For 9 films with (11-20) faces that contain arsenic, the table lists the electron affinity, band gap and ionisation energy as computed with PW91. I ran all calculations in GPAW. The structures used here had been relaxed beforehand with PBEsol, a different method.

| crystal | crystal structure | film | electron affinity (eV) | band gap (eV) | ionisation energy (eV) |
|---|---|---|---|---|---|
| Al2GaAsP2(11-20) | P3m1 | 7.8 Å | 4.3 | 1.22 | 5.5 |
| Al2AsP(11-20) | R3m | 9.9 Å | 4.5 | 0.87 | 5.4 |
| Ga2InAs2P(11-20) | P3m1 | 4.0 Å | 3.7 | 1.70 | 5.4 |
| Ga2AsP(11-20) | R3m | 3.9 Å | 3.6 | 1.76 | 5.3 |
| GaInAsP(11-20) | P3m1 | 8.1 Å | 3.7 | 1.56 | 5.2 |
| In3AsP2(11-20) | P3m1 | 10.5 Å | 4.1 | 0.97 | 5.1 |
| GaIn2As2P(11-20) | P3m1 | 8.3 Å | 4.0 | 1.11 | 5.1 |
| GaAlAs2(11-20) | R3m | 14.0 Å | 4.2 | 0.82 | 5.0 |
| In3As2P(11-20) | P3m1 | 8.5 Å | 4.0 | 0.99 | 5.0 |

Al2AsP(11-20) shows the largest electron affinity in the table, 4.5 eV, while Ga2AsP(11-20) shows the smallest, 3.6 eV. Crystals with a larger band gap tend to have a smaller electron affinity. An exception is found for Al2GaAsP2(11-20) and In3AsP2(11-20): the band gap of Al2GaAsP2(11-20) is larger (1.22 eV against 0.97 eV), yet its electron affinity is larger (4.3 eV against 4.1 eV).